Table of maximum gap near the Fermi level and distance to the site's neighbours: point defects in crystals that contain sulfur

Calculated with GFN1-xTB in tblite 0.8.0, the maximum gap near the Fermi level and distance to the site's neighbours of 13 point defects in crystals that contain sulfur are collected in the table below.

| crystal | crystal structure | defect | max. gap near the Fermi level (eV) | mean distance to neighbours (Å) |
|---|---|---|---|---|
| WS2 | – | 4.17% As, sheet | 2.11 | 2.51 |
| W3Se2S4 | – | 25% Sb, sheet | 1.10 | 2.72 |
| ZrS2 | – | 7.14% As, sheet | 0.47 | 2.60 |
| WSeS | – | P-doped, sheet, cell of 36 atoms | 2.06 | 2.45 |
| WMoSe2S2 | P3m1 | Ta-doped, cell of 24 atoms | 0.98 | 2.49 |
| MoSeS | P-3m1 | 12.5% N, −3% biaxial strain in the (0001) plane | 0.43 | 1.96 |
| W4SeS7 | Cm | 14.3% P | 0.47 | 2.47 |
| WMoS4 | P-6m2 | Nb-doped, +2% biaxial strain in the (0001) plane, cell of 24 atoms | 1.16 | 2.43 |
| TiS2 | I4_1/amd | Sc-doped, cell of 24 atoms | 0.25 | 2.43 |
| W2Mo2Se5S3 | P3m1 | Cr-doped, cell of 36 atoms | 0.39 | 2.39 |
| WMoSeS3 | P3m1 | P-doped, cell of 24 atoms | 1.13 | 2.51 |
| MoS2 | P6_3/mmc | W-doped, +0.75% biaxial strain in the (0001) plane, cell of 24 atoms | 1.49 | 2.40 |
| Mo2SeS3 | P3m1 | 8.33% Sb | 0.71 | 2.83 |

Of all entries, Mo2SeS3 with 8.33% Sb reaches the largest distance to the site's neighbours (2.83 Å) and MoSeS with 12.5% N the smallest (1.96 Å). Across the table, the distance to the site's neighbours says little about the maximum gap near the Fermi level.